For 16 crystals that contain nickel, the mean nearest-neighbour distance and density were computed at the r2SCAN level with VASP. The values are given in the table. Unlike the other columns, the mean atomic mass was derived from the formula rather than calculated.

```
crystal                mean nearest-neighbour distance (Å)  mean atomic mass (u)  density (g/cm³)
NiF3 (R-3)                                            1.82                  28.9            4.539
Co2Ni2RuSi10 (I4mm)                                   2.31                  41.1            5.215
NiPdIrRuSi8 (P2/m)                                    2.39                  56.9            6.410
CoNi2B3 (Cmcm)                                        1.93                  34.8            7.408
V2MnGa2Ni3 (Pn-3m)                                    2.48                  59.0            8.316
FeCoNi2 (P-3m1)                                       2.48                  58.0            8.852
MnNiRhGe (F-43m)                                      2.57                  72.3            9.187
Ni2PtIrSi4 (Pm)                                       2.35                  77.1            9.541
In6NiCu2Ag3Au3 (R3)                                   2.70                 119.3           10.201
GdNiBi (half-Heusler)                                 2.81                 141.6           10.298
Ni3PtSiGe (P3m1)                                      2.39                  78.6           10.865
MnFeNiPt (P4mm)                                       2.55                  91.1           11.294
CoNi12PdPt2 (Fmm2)                                    2.47                  78.7           11.320
HfNi2Sn (Heusler)                                     2.69                 103.6           11.434
NiPd2IrGe2 (P-4m2)                                    2.43                 101.5           11.569
NiPt2 (fluorite)                                      2.48                 149.6           15.905
```

Crystals with a larger mean nearest-neighbour distance mostly showed a higher mean atomic mass as well. The comparison of MnNiRhGe with NiPd2IrGe2 ran counter to this: a mean nearest-neighbour distance of 2.57 Å against 2.43 Å came with a mean atomic mass of 72.3 u against 101.5 u, so the mean atomic mass of MnNiRhGe was lower. The crystals CoNi12PdPt2 and NiPt2 had nearly the same mean nearest-neighbour distance (2.47 Å and 2.48 Å) but clearly different values of mean atomic mass (78.7 u and 149.6 u).